**Crystals of space group R-3m: calculated effective electron mass and minimum direct gap**

Here we look at 8 crystals of space group R-3m. Their effective electron mass and minimum direct gap, given in the table, come from calculations with PBEsol carried out in VASP.

```
crystal    electron mass (mₑ)  minimum direct gap (eV)
CdCN2                    0.69                      2.4
BaCdCl2F2                0.63                      3.2
AlAuO2                   0.56                      1.8
CsLaSe2                  0.54                      2.3
BaMgS2                   0.42                      2.5
LiInSe2                  0.36                      1.0
CaGeS2                   0.28                      1.5
SrAs2C                   0.20                      0.6
```

Broadly speaking, the crystals with a larger minimum direct gap are also those with a larger effective electron mass, though the link is a tendency rather than a rule. One exception is BaMgS2 compared with AlAuO2. Its minimum direct gap of 2.5 eV exceeds the 1.8 eV of AlAuO2, while its effective electron mass of 0.42 mₑ is smaller than the 0.56 mₑ of AlAuO2. The effective electron mass ranges from 0.20 mₑ for SrAs2C up to 0.69 mₑ for CdCN2.